Take 19 crystals that contain tin. Their mean nearest-neighbour distance and density, as listed below, were obtained from WC calculations in SIESTA 5.4.2. The mean atomic mass is the exception among the columns. It follows from the formula alone.

```
crystal        structure  mean nearest-neighbour distance (Å)  mean atomic mass (u)  density (g/cm³)
Cu2AuSn          Heusler                               2.7211                   111            11.85
Ba4TiSnO8           C2/m                               2.1992                    60             6.36
LuAuSn            P6_3mc                               2.8234                   164            12.20
GeSn               P-6m2                               2.5816                    96             5.44
SnAs           rock salt                               2.8857                    97             6.69
GaCu6Sn            P-6m2                               2.5655                    71             9.07
Ge5Sn2Te7           C2/m                               2.9876                   107             6.30
CoCu2Sn          Heusler                               2.5883                    76             9.48
ZrTi2SnO8            I-4                               1.9013                    36             5.57
Ni3PdSi2Sn2           Pm                               2.3718                    72             7.82
CuAu2Sn3            R-3c                               2.6980                   136            10.48
ZnAu2SnS4          I-42m                               2.4095                    88             6.48
TaSiSnC             P3m1                               2.1862                    85             8.47
GeSn2Pb               Pm                               2.7191                   129             6.35
Ti2SnO6             C222                               1.8225                    34             2.74
Ni3AgSn2Sb            Cm                               2.5391                    92             8.90
Cu2AgAuPd2Sn2         Pm                               2.7336                   110            11.29
SnSiO4          I4_1/amd                               1.7230                    35             5.34
Cu2AgPd3Sn2           Pm                               2.7170                    99            10.50
```

The mean nearest-neighbour distance and the mean atomic mass tend to move together. A larger mean nearest-neighbour distance usually comes with a higher mean atomic mass. There can be exceptions. Compare SnAs with CuAu2Sn3. The mean nearest-neighbour distance is 2.8857 Å for SnAs and 2.6980 Å for CuAu2Sn3. The mean atomic mass is 97 u for SnAs and 136 u for CuAu2Sn3. So here the trend breaks, since the mean atomic mass of SnAs is lower. In the table, Ge5Sn2Te7 has the largest mean nearest-neighbour distance. That value is 2.9876 Å. At the other end sits SnSiO4, with 1.7230 Å.